## Data set: crystals with the bcc structure and their lattice parameter a and density

This exercise uses calculated data for 10 crystals with the bcc structure. The table gives lattice parameter a and density, obtained with revPBE+D3(BJ) in VASP 6.6.1.

```
crystal	a (Å)	density (g/cm³)
K	5.21	0.9
Pb	3.90	11.6
Se	3.36	6.9
Au	3.24	19.2
Nb	3.24	9.1
Ag	3.22	10.8
Al	3.15	2.9
Mo	3.12	10.5
Pt	3.11	21.6
V	2.93	6.8
```

Look at the column for the density. Its largest entry, 21.6 g/cm³, is that of Pt. Its smallest entry, 0.9 g/cm³, is that of K. Sorting by the density does not put the lattice parameter a in any clear order. The two quantities appear unrelated here.